### Maximum zone-centre phonon frequency without LO shift, mean nearest-neighbour distance and minimum optical phonon frequency of crystals that contain lead

Calculations with MACE-MPA-0, run in MACE 0.3.16, supply the maximum zone-centre phonon frequency without LO shift, mean nearest-neighbour distance and minimum optical phonon frequency of the 18 crystals that contain lead in the table. The calculations play no part in the mean atomic mass, which the formula already gives.

| crystal | structure | max. phonon at Γ, no LO shift (cm⁻¹) | mean nearest-neighbour distance (Å) | min. optical phonon at Γ (cm⁻¹) | mean atomic mass (u) |
|---|---|---|---|---|---|
| NbPb2BiO6 | P4/mmm | 689.99 | 2.245 | −265.31 | 81 |
| ZrGa2PbO6 | R32 | 673.50 | 2.048 | −259.68 | 53 |
| CaLiNbPbO6 | F-43m | 792.87 | 2.194 | −245.96 | 44 |
| ZrTi2PbO6 | I-42m | 555.30 | 2.096 | −193.83 | 49 |
| CaGe2PbO6 | Fm-3m | 721.46 | 2.091 | −160.12 | 49 |
| HfSnPb2O6 | I4mm | 738.17 | 2.164 | −78.37 | 81 |
| SrCuPbO3 | Imm2 | 469.67 | 2.172 | −77.12 | 68 |
| Ca2SnPbO6 | C2/m | 651.37 | 2.151 | −59.93 | 50 |
| Pb4TeSeS2 | I-4m2 | 185.04 | 3.012 | −59.87 | 137 |
| Fe4HgPb | P-6m2 | 201.38 | 2.573 | −59.79 | 105 |
| BaRu2PbO6 | I-42m | 538.60 | 2.155 | −59.08 | 64 |
| SnPb4Te2Se3 | R3m | 152.36 | 3.143 | 12.67 | 144 |
| GeSnPb3 | Cm | 152.23 | 2.832 | 13.74 | 163 |
| Zn3PbS4 | P3m1 | 312.09 | 2.416 | 14.04 | 66 |
| Si5Ge5Pb2 | P3m1 | 390.07 | 2.466 | 27.11 | 76 |
| Mn2AlGaPb2 | P4mm | 239.63 | 2.704 | 50.29 | 103 |
| SrTa2PbO6 | P4/mmm | 556.61 | 2.195 | 53.48 | 75 |
| MnCo3Si3Pb | R3 | 359.79 | 2.355 | 102.83 | 65 |

ZrGa2PbO6 has the smallest mean nearest-neighbour distance of the set and SnPb4Te2Se3 the largest, with 2.048 Å and 3.143 Å. The table shows a tendency for the mean nearest-neighbour distance to increase along with the mean atomic mass. HfSnPb2O6 and MnCo3Si3Pb run against this trend: HfSnPb2O6 has the higher mean atomic mass (81 u against 65 u), yet its mean nearest-neighbour distance is smaller, 2.164 Å against 2.355 Å. The table lists imaginary phonon frequencies as negative numbers. Any negative entry therefore marks a structure that is not stable in the form given. Some of these crystals exist only on paper, and calculations of this kind do not show whether all of them can be made.